# Crystals of space group C2/m: calculated Young's modulus and static permittivity

The Young's modulus and static permittivity given below for 10 crystals of space group C2/m come from calculations with PBEsol in the unnamed plane-wave code.

```
crystal      Young's modulus (GPa)  static relative permittivity
Sc3In2N5                     301.4                          44.0
SiGe4SnN8                    389.3                          15.9
Ba2LaTaO6                    119.4                          40.1
Sc3Al2N5                     386.0                          43.4
Sc4InN5                      344.3                          46.0
Cs2LiGaH4F2                   32.8                           9.1
Zn2CdC3N6                     84.0                          16.1
La2YCu3O6                     80.8                          12.3
Sc2InCu3O6                   111.6                          12.3
CaMg2Hg3O6                    70.8                           8.5
```

At one end of the range sits SiGe4SnN8, whose Young's modulus is 389.3 GPa, and at the other end sits Cs2LiGaH4F2, with 32.8 GPa. There is a general tendency for the Young's modulus to be higher where the static permittivity is higher. A counterexample is Sc3In2N5, whose static permittivity (44.0) is higher than that of SiGe4SnN8 (15.9) but whose Young's modulus (301.4 GPa) is lower than the value for SiGe4SnN8 (389.3 GPa). Averaged over the 5 crystals that contain nitrogen, the Young's modulus is 301.0 GPa, whereas the remaining crystals average 83.1 GPa. A similar static permittivity, 15.9 for SiGe4SnN8 and 16.1 for Zn2CdC3N6, does not mean a similar Young's modulus here: the values are 389.3 GPa and 84.0 GPa.